### Calculated density and mean nearest-neighbour distance for crystals of space group Cm

For 17 crystals of space group Cm, the table reports the density and mean nearest-neighbour distance. These are calculated values: UPET was used with PET-OMat-S throughout. The mean atomic mass depends only on the formula and is listed for reference, not as a calculated result.

```
crystal,density (g/cm³),mean atomic mass (u),mean nearest-neighbour distance (Å)
Sc2AlB5N8,3.272,17.69,1.57
VZn2AsO7,4.432,33.51,1.78
AlBPN,2.870,20.69,1.80
Si3Ge2C5,4.320,28.96,1.91
Y3Al5N8,4.023,32.11,1.97
GeSn2C,5.954,80.52,2.37
AlGa2In2P5,3.994,55.09,2.42
Fe3Ni3Se4,6.593,65.95,2.42
TaNbAs2P2,7.757,80.94,2.54
Mg2TeS,3.061,52.07,2.56
NbVAs4,7.035,73.92,2.59
MgCdSe2,4.313,73.66,2.62
Al3InSb3As,4.428,79.50,2.62
In4AuSb5,5.982,126.50,2.80
Ge2BiSbTe5,6.171,123.78,2.84
Ge3SnTe4,5.926,105.88,2.86
SiSnPb8,7.486,180.44,2.89
```

There is a tendency, with some exceptions, for the mean atomic mass to be higher in crystals where the density is higher. Fe3Ni3Se4 and Ge3SnTe4 go against this tendency. The density of Fe3Ni3Se4 (6.593 g/cm³) is higher than that of Ge3SnTe4 (5.926 g/cm³), yet its mean atomic mass (65.95 u) is lower than the mean atomic mass of Ge3SnTe4 (105.88 u). Although the atoms of Ge3SnTe4 are heavier, Ge3SnTe4 has the lower density. This is because each atom occupies more space: 29.7 Å³, compared with 16.6 Å³ in Fe3Ni3Se4. Averaged over the 3 crystals that contain nitrogen, the density is 3.388 g/cm³. For the remaining crystals the mean is 5.532 g/cm³. The density ranges from 2.870 g/cm³ for AlBPN to 7.757 g/cm³ for TaNbAs2P2.